# Crystals that contain zirconium: density and minimum optical phonon frequency

The table lists the calculated density and minimum optical phonon frequency of 10 crystals that contain zirconium, obtained with PBEsol in the unnamed code.

```
crystal    structure  density (g/cm³)  min. optical phonon at Γ (cm⁻¹)
ZrTa            Cmmm           11.625                             26.9
ZrHfN2        P4/mmm           10.656                            176.7
Zr2HfN3         C2/m            9.558                            114.6
PbZrO3          Amm2            7.955                            -70.9
MgZrTa2O8         P2            7.244                            101.1
Zr4HfO10        R-3m            7.212                             78.5
ZrGa2           Cmcm            7.146                             74.7
ZrV3CN3         Amm2            6.526                            -58.2
NaLaZr2O6       Imm2            5.480                            -43.2
ZrSi2N4          R3m            4.654                            135.1
```

The highest density, 11.625 g/cm³, belongs to ZrTa, the lowest, 4.654 g/cm³, to ZrSi2N4. The table shows no clear relation between density and minimum optical phonon frequency. Imaginary phonon frequencies are listed in the table as negative values. Their presence shows that the structure is unstable in the given form.